# Comparing effective electron mass and band gap across crystals of three elements

Here we look at 9 crystals of three elements. Their effective electron mass and band gap were calculated with PBE+D3(BJ), using GPAW 26.7.0, and are given in the table. The geometries were relaxed first, using PBE, and then kept fixed for these calculations. Unlike the other columns, the mean atomic mass is taken from the formula and not from the calculations.

| crystal | structure | electron mass (mₑ) | band gap (eV) | mean atomic mass (u) |
|---|---|---|---|---|
| AlIn5P6 | P3m1 | 0.071 | 0.8 | 65.6 |
| Al2SbAs | Pmc2_1 | 0.126 | 0.9 | 62.7 |
| Zn3HgS4 | P3m1 | 0.128 | 0.8 | 65.6 |
| Mg3HgS4 | P3m1 | 0.210 | 1.3 | 50.2 |
| LiSbO3 | R-3 | 0.438 | 2.9 | 35.3 |
| MgSO4 | Cmcm | 0.493 | 5.4 | 20.1 |
| CsClO4 | F-43m | 0.571 | 5.4 | 38.7 |
| Au2BrCl | I4_1md | 0.781 | 2.0 | 127.3 |
| AgIO3 | P6_3 | 1.209 | 2.2 | 56.6 |

For the 4 crystals in the table that contain oxygen, the mean band gap comes to 4.0 eV. For all the others it is 1.2 eV. When we compare the band gap with the mean atomic mass, we see that a larger band gap usually comes with a lower mean atomic mass. One case that goes against this is Au2BrCl compared with Al2SbAs. With a band gap of 2.0 eV against 0.9 eV, Au2BrCl has the larger band gap, but its mean atomic mass of 127.3 u is higher than the 62.7 u of Al2SbAs. With PBE+D3(BJ), calculated band gaps tend to come out smaller than the measured values.